Calculated density and maximum zone-centre phonon frequency without LO shift (method PBE, code VASP 6.6.1) are tabulated for 14 crystals of space group Cmcm.

| crystal | density (g/cm³) | max. phonon at Γ, no LO shift (cm⁻¹) |
|---|---|---|
| LiH2ClO | 1.758 | 3385.1 |
| K2LiSb | 2.367 | 436.9 |
| NaBF4 | 2.406 | 1058.7 |
| K2PdAs2 | 3.792 | 276.4 |
| YSi | 4.481 | 333.7 |
| Li2AgAs | 4.546 | 373.8 |
| CdSeO4 | 4.634 | 868.3 |
| Cs2PdAs2 | 4.872 | 278.3 |
| RbAuSe | 5.625 | 221.6 |
| CuAgS | 5.874 | 304.4 |
| TlPbI3 | 6.039 | 97.0 |
| WO3 | 6.694 | 968.1 |
| CoB | 7.424 | 687.2 |
| CaBi2O4 | 7.747 | 487.4 |

The maximum zone-centre phonon frequency without LO shift does not follow the density in any clear way. CaBi2O4 has the highest density in the table (7.747 g/cm³), and LiH2ClO has the lowest density (1.758 g/cm³). Splitting the table into the 3 crystals that contain lithium and the rest gives mean densities of 2.890 g/cm³ and 5.417 g/cm³.